The following table summarizes the formation energy, mean nearest-neighbour distance, minimum optical phonon frequency and maximum zone-centre phonon frequency without LO shift calculated for 10 crystals of three elements, where every calculation used PBEsol in VASP.

```
crystal   structure  formation energy (eV/atom)  mean nearest-neighbour distance (Å)  min. optical phonon at Γ (cm⁻¹)  max. phonon at Γ, no LO shift (cm⁻¹)
CsNa2Bi     Heusler                      -0.361                               3.5178                             51.5                                 117.5
Hf3TiN4      P4/mmm                      -1.954                               2.1711                            105.5                                 655.3
Li3LaBi2      P-3m1                      -0.768                               2.9079                             64.2                                 358.4
InNi2Sb      Pmn2_1                      -0.195                               2.5587                             85.3                                 229.2
B2PN         Pmc2_1                      -0.460                               1.6903                            241.8                                 956.1
Mg2ZnAs2     I4/mmm                      -0.250                               2.4675                            -27.1                                 326.6
SrCd2Si2     I4/mmm                      -0.248                               2.7104                             41.7                                 417.8
InNi2Ge     Heusler                      -0.097                               2.6149                            113.8                                 190.2
Si2SnO6          C2                      -2.371                               1.6620                            111.7                                1059.8
Al4CoRh      P4/mmm                      -0.554                               2.4609                            150.3                                 406.5
```

The maximum zone-centre phonon frequency without LO shift tends to decrease as the formation energy increases, so that crystals whose formation energy is higher mostly show a lower maximum zone-centre phonon frequency without LO shift. This trend does not hold for every pair, however. Of InNi2Sb and CsNa2Bi, InNi2Sb has the higher formation energy (-0.195 eV/atom against -0.361 eV/atom), yet its maximum zone-centre phonon frequency without LO shift (229.2 cm⁻¹) is higher than that of CsNa2Bi (117.5 cm⁻¹). The formation energy is highest for InNi2Ge (-0.097 eV/atom) and lowest for Si2SnO6 (-2.371 eV/atom).

In the phonon frequencies listed in this table, negative values denote imaginary frequencies, which indicate that the structure is not stable in this form.